Below are density of states near the Fermi level, mean nearest-neighbour distance and work function for 13 films that contain germanium. Every value comes from PBEsol calculations done in the unnamed code.

| crystal | crystal structure | film | DOS within 0.2 eV of the Fermi level (states/eV per atom) | mean nearest-neighbour distance (Å) | work function (eV) |
|---|---|---|---|---|---|
| Si5Ge4C(11-20) | R3m | 7.5 Å | 0.26 | 2.227 | 4.8 |
| Ni6Ge2P(10-10) | P-62m | 10.6 Å | 0.44 | 2.264 | 4.9 |
| NiGe(001) | Pnma | 5.7 Å | 0.56 | 2.316 | 4.4 |
| Ni2SiGe(100) | – | 9 Å, Ge at the surface | 0.37 | 2.329 | 4.7 |
| PdPtSiGe(010) | Pmc2_1 | 12.2 Å | 0.39 | 2.437 | 4.4 |
| Si2Ge3Pb(010) | Imm2 | 18.3 Å | 0.17 | 2.459 | 4.7 |
| IrRuSiGe(110) | P4mm | 4.1 Å | 0.91 | 2.518 | 5.1 |
| WMoSi3Ge(010) | Amm2 | 6.8 Å | 0.66 | 2.542 | 4.4 |
| VReSi2Ge2(100) | – | 8 Å, Ge at the surface | 0.76 | 2.557 | 4.5 |
| TaGe2(0001) | – | 9 Å, Ge at the surface | 0.68 | 2.608 | 4.4 |
| Hf2Ge2SbP(100) | – | 8 Å, P at the surface | 0.58 | 2.677 | 4.3 |
| Th3ScSi2Ge2(010) | – | 12 Å, Sc at the surface | 0.93 | 2.808 | 3.7 |
| Th5Ge2Pb3(11-20) | – | 9 Å, Ge at the surface | 0.82 | 3.148 | 3.1 |

On the whole, density of states near the Fermi level and mean nearest-neighbour distance rise together. Where the density of states near the Fermi level is higher, the mean nearest-neighbour distance is mostly larger too. Compared with Si2Ge3Pb(010), Ni6Ge2P(10-10) has a higher density of states near the Fermi level, 0.44 states/eV per atom against 0.17 states/eV per atom, and nevertheless a smaller mean nearest-neighbour distance, 2.264 Å against 2.459 Å. Th3ScSi2Ge2(010) has the highest density of states near the Fermi level of the set, 0.93 states/eV per atom, while the lowest density of states near the Fermi level is that of Si2Ge3Pb(010), 0.17 states/eV per atom.